The table below lists the gap between filled and empty levels and maximum atomic spin moment of 8 point defects in crystals that contain oxygen, all calculated with PBE in CP2K. The geometries used here come from earlier relaxations with PBEsol.

```
crystal     crystal structure                                      defect  gap between filled and empty levels (eV)  max. spin moment of an atom (μB)
Ba2SrTi3O9               Amm2                                     5.56% N                                      0.67                             0.819
HfTiO4                 Pmn2_1                  Cl-doped, cell of 24 atoms                                      0.50                             0.437
SiGeO4                 C222_1                   V-doped, cell of 24 atoms                                      0.39                             0.996
ScAl2GaO6                  R3                  Sn-doped, cell of 40 atoms                                      0.18                             0.698
Al3GaO6                    R3  Al vacancy (site 3 of 3), cell of 39 atoms                                      0.00                             0.465
Zr3HfO8                 I-42m                  Ta-doped, cell of 24 atoms                                      0.00                             0.886
SrHf2PbO6               I-42m                   V-doped, cell of 40 atoms                                      0.00                             1.060
RbKSn2O3                 R-3m                Sn vacancy, cell of 27 atoms                                      0.00                             0.000
```

Sorting the crystals by gap between filled and empty levels gives no clear ordering of the maximum atomic spin moment.